# Table of silver-doped crystals with substitution energy and distance to the site's neighbours

This table covers 13 silver-doped crystals. For each crystal it gives the substitution energy and distance to the site's neighbours. The values come from calculations with MACE-MPA-0 in MACE 0.3.16.

| crystal | crystal structure | defect | substitution energy (eV) | mean distance to neighbours (Å) |
|---|---|---|---|---|
| Mg7Ti | P-6m2 | Ag-doped, cell of 24 atoms | -0.3 | 3.0899 |
| Cu3Pd | Cu3Au type | Ag-doped, cell of 32 atoms | 0.7 | 2.6610 |
| Zn4CdTe4Se | Imm2 | Ag-doped, cell of 50 atoms | 0.7 | 2.7431 |
| Li3NbS4 | P-43m | Ag-doped, cell of 32 atoms | 1.8 | 2.6124 |
| MnCoSb | half-Heusler | Ag-doped, cell of 24 atoms | 1.1 | 2.7470 |
| Zn2GaCuS4 | I-42m | Ag-doped, cell of 32 atoms | 1.6 | 2.4921 |
| Mg3Al2O6 | R3m | Ag-doped, cell of 44 atoms | 4.3 | 2.2156 |
| MgSe | wurtzite | Ag-doped, cell of 48 atoms | 2.3 | 2.6983 |
| KZnF3 | cubic perovskite | Ag-doped, cell of 40 atoms | 3.8 | 2.2388 |
| IrRu | R-3m | Ag-doped, cell of 32 atoms | 1.9 | 2.7585 |
| LiMg2 | P-3m1 | Ag-doped, cell of 24 atoms | -0.4 | 3.1135 |
| CrSiTe3 | – | Ag-doped, sheet, cell of 30 atoms | 0.7 | 2.9745 |
| YNi2Si2 | I4/mmm | Ag-doped, cell of 25 atoms | 1.4 | 2.4912 |

Compare the substitution energy with the distance to the site's neighbours. Where the substitution energy is higher, the distance to the site's neighbours tends to be smaller. An exception is Ag-doped MgSe. Its substitution energy of 2.3 eV is higher than the 1.4 eV of Ag-doped YNi2Si2. Its distance to the site's neighbours of 2.6983 Å is larger than the 2.4912 Å of Ag-doped YNi2Si2. The substitution energy ranges from -0.4 eV for Ag-doped LiMg2 to 4.3 eV for Ag-doped Mg3Al2O6.

All defects here carry no charge. The atoms that are added or removed are exchanged with the pure elements.